### Data set: band gaps of crystals that contain hafnium

What follows is a table of band gaps for 10 crystals that contain hafnium, computed with VASP at the PBE level. The crystal structures used here had already been relaxed with PBEsol before these calculations were run. No calculation is needed for the mean atomic mass, which is obtained from the composition given by the formula.

```
crystal             mean atomic mass (u)  band gap (eV)
Hf2TaNb2C5 (R3m)                      78           0.00
Hf3Nb2WN6 (Cmmm)                      82           0.00
HfTiSiGe (Pm)                         82           0.00
ZrHfSi2 (Pmc2_1)                      81           0.00
Ba2HfTiO6 (P4/mmm)                    60           1.82
Zr2HfTiO8 (C222)                      45           3.04
SrSc2HfO6 (Imm2)                      45           3.90
SrHfO3 (Pnma)                         63           4.29
ZrHfSi2O8 (I-4)                       38           4.40
HfTiSi6O16 (C2)                       27           4.51
```

For the 6 crystals that contain oxygen, the mean band gap comes to 3.66 eV, against 0.00 eV for the other entries. In general, the band gap runs against the mean atomic mass: where the mean atomic mass is higher, the band gap is usually smaller. An example that runs the other way is SrHfO3, whose mean atomic mass of 63 u is higher than the 45 u of Zr2HfTiO8, while its band gap, 4.29 eV, is larger than the 3.04 eV found for Zr2HfTiO8.